# Calculated distance to the site's neighbours, substitution energy and maximum gap near the Fermi level of fluorine-doped crystals that contain oxygen

The distance to the site's neighbours, substitution energy and maximum gap near the Fermi level of 8 fluorine-doped crystals that contain oxygen were computed at the r2SCAN level with the unnamed plane-wave code. The table below gives the results.

| crystal | crystal structure | defect | mean distance to neighbours (Å) | substitution energy (eV) | max. gap near the Fermi level (eV) |
|---|---|---|---|---|---|
| GaInO3 | Cm | F-doped, cell of 30 atoms | 2.03 | 0.17 | 1.7 |
| AlHO2 | Pa-3 | F-doped, cell of 32 atoms | 1.53 | 3.22 | 4.1 |
| ZrO2 | Pca2_1 | F-doped, cell of 24 atoms | 2.24 | 1.28 | 4.3 |
| CdSnO3 | R-3 | F-doped, cell of 40 atoms | 2.28 | −0.25 | 1.6 |
| HfO2 | Pbca | F-doped, cell of 48 atoms | 2.31 | 2.23 | 4.5 |
| CuMoO4 | P-1 | F-doped, cell of 24 atoms | 2.02 | −1.09 | 0.2 |
| K6Si2O7 | P2_1/c | F-doped, cell of 30 atoms | 1.69 | 1.47 | 3.5 |
| Ga2O3 | C2/m | F-doped, cell of 30 atoms | 2.09 | 1.13 | 2.7 |

The substitution energy was highest for F-doped AlHO2, with 3.22 eV, and lowest for F-doped CuMoO4, with −1.09 eV. Crystals with a larger maximum gap near the Fermi level mostly had a higher substitution energy as well. An exception appeared between F-doped ZrO2 and F-doped AlHO2. The maximum gap near the Fermi level was 4.3 eV for F-doped ZrO2 and 4.1 eV for F-doped AlHO2, but the substitution energy was 1.28 eV and 3.22 eV, so the substitution energy of F-doped ZrO2 was lower.

Only neutral defects were considered, and the pure elements served as the reservoirs for exchanged atoms.